### Table: outward shift of the neighbours and maximum shift of a host atom for point defects in crystals that contain indium

For this entry we calculated the outward shift of the neighbours and maximum shift of a host atom of 7 point defects in crystals that contain indium, using r2SCAN as implemented in VASP.

| crystal | crystal structure | defect | mean outward shift of neighbours (Å) | max. shift of a host atom (Å) |
|---|---|---|---|---|
| Ga5InAs6 | Cm | As vacancy (site 4 of 6), cell of 23 atoms | −0.06 | 0.489 |
| Al5InN6 | Cm | N vacancy (site 3 of 6), cell of 35 atoms | 0.02 | 0.143 |
| AlInO3 | R3c | In-on-Al antisite, cell of 40 atoms | 0.16 | 0.194 |
| In2AsP | R3m | In-on-P antisite, cell of 28 atoms | 0.17 | 0.212 |
| AlInAsP | P3m1 | In-on-P antisite (next to 4 In), cell of 36 atoms | 0.18 | 0.294 |
| GaInP2 | P3m1 | In-on-P antisite (next to 3 Ga and 1 In), cell of 36 atoms | 0.18 | 0.201 |
| In3AsPN | P3m1 | P-on-N antisite, cell of 24 atoms | 0.24 | 0.276 |

Of all the entries, the As vacancy in Ga5InAs6 has the largest maximum shift of a host atom, at 0.489 Å, and the N vacancy in Al5InN6 has the smallest, at 0.143 Å. Do not look for a trend between the outward shift of the neighbours and the maximum shift of a host atom here, because the table does not show one. The 4 crystals that contain arsenic have a mean maximum shift of a host atom of 0.318 Å. The others average 0.179 Å.